Calculations with rSCAN in VASP 6.6.1 provide the densities of states near the Fermi level of the 9 crystals of three elements compiled below. The crystal structures had been relaxed beforehand with r2SCAN+rVV10. The column for mean atomic mass is derived from the formula and does not depend on the calculations.

\begin{tabular}{lrrr}
\hline
crystal & structure & DOS within 0.2 eV of the Fermi level (states/eV per atom) & mean atomic mass (u) \\
\hline
ScBN2 & Aem2 & 0.030 & 21 \\
SiGeC & P-3m1 & 0.163 & 38 \\
MoSnS4 & P3m1 & 0.232 & 57 \\
CdGeSe & P3m1 & 0.314 & 88 \\
GePbC & P-3m1 & 0.156 & 97 \\
PtWSe4 & P2/m & 0.482 & 116 \\
MoSnTe4 & P2/m & 0.606 & 121 \\
MoSnTe4 & P3m1 & 0.555 & 121 \\
CdSnTe2 & P-6m2 & 0.239 & 122 \\
\hline
\end{tabular}

In most cases, the mean atomic mass is higher where the density of states near the Fermi level is higher. MoSnS4 and GePbC depart from this tendency. MoSnS4 has the higher density of states near the Fermi level (0.232 states/eV per atom against 0.156 states/eV per atom), yet its mean atomic mass (57 u) is lower than that of GePbC (97 u).